Using PET-MAD-S 1.6 in UPET, the mean nearest-neighbour distance, bulk modulus and shear modulus were calculated for 14 crystals of space group P2_1, and these values make up the table below. The mean atomic mass is included for comparison, and it is obtained from the chemical formula rather than from the calculations.

| crystal | mean nearest-neighbour distance (Å) | mean atomic mass (u) | bulk modulus (GPa) | shear modulus (GPa) |
|---|---|---|---|---|
| LiAgGeS3 | 2.2852 | 47.27 | 42 | 15.34 |
| KAgGeS3 | 2.4086 | 52.63 | 23 | 7.20 |
| Zr2HfTiSi4 | 2.5422 | 65.14 | 134 | 90.73 |
| ZrHfTi2N2 | 2.1408 | 65.58 | 178 | 111.48 |
| HfWO4 | 2.0338 | 71.05 | 202 | 87.71 |
| Al2GaInSbAs3 | 2.5101 | 73.13 | 60 | 32.68 |
| Pt2PN3 | 1.7288 | 77.19 | 228 | 143.57 |
| In4TeS3 | 2.5810 | 85.38 | 26 | 17.27 |
| Ge5Pb | 2.5348 | 95.06 | 48 | 27.82 |
| W2Mo2BP | 2.2594 | 100.23 | 262 | 130.02 |
| Pt2BiN3 | 1.8021 | 106.86 | 93 | 35.09 |
| Pd2Sb2TeSe | 2.6761 | 110.49 | 76 | 29.61 |
| GePb3C2 | 2.3909 | 119.71 | 64 | 33.57 |
| Pd2Bi2TeSe | 2.7269 | 139.56 | 75 | 27.36 |

Crystals with a higher shear modulus tend to have a higher bulk modulus as well, although this is a general tendency and not a strict rule. Al2GaInSbAs3 does not follow this trend, however: its shear modulus is higher than that of Pd2Bi2TeSe (32.68 GPa against 27.36 GPa), yet its bulk modulus, 60 GPa, is lower than the 75 GPa of Pd2Bi2TeSe.

The same kind of deviation also appears for GePb3C2 and Pd2Sb2TeSe. Although GePb3C2 has the higher shear modulus, with 33.57 GPa compared to 29.61 GPa for Pd2Sb2TeSe, its bulk modulus is lower, at 64 GPa against 76 GPa. Among the 3 crystals that contain sulfur, the bulk modulus averages 30 GPa, whereas the other crystals average 129 GPa. Calculations like these do not establish whether all of the crystals can be made in practice, and some of them exist only on paper.